For 7 films with (10-10) faces, the density of states near the Fermi level and work function were calculated with PBEsol, using VASP. The table collects the results. The crystal structures had been relaxed with PBE before these calculations.

| crystal | crystal structure | film | DOS within 0.2 eV of the Fermi level (states/eV per atom) | work function (eV) |
|---|---|---|---|---|
| MoP(10-10) | – | 14 Å, P at the surface | 0.5 | 4.8 |
| TaW2(10-10) | CdI2 type | 15.8 Å | 0.7 | 4.2 |
| TiAl(10-10) | P-3m1 | 10.2 Å | 1.0 | 4.1 |
| Ti(10-10) | hcp | 7.6 Å | 1.8 | 3.9 |
| NbN(10-10) | NiAs type | 5.2 Å | 0.8 | 3.6 |
| Sc2VN3(10-10) | P-3m1 | 13.3 Å | 0.4 | 3.0 |
| K(10-10) | P6_3/mmc | 8.2 Å | 0.9 | 2.4 |

Ti(10-10) has the highest density of states near the Fermi level in the table, 1.8 states/eV per atom, and Sc2VN3(10-10) has the lowest, at 0.4 states/eV per atom. No clear connection between the work function and the density of states near the Fermi level appears among these crystals.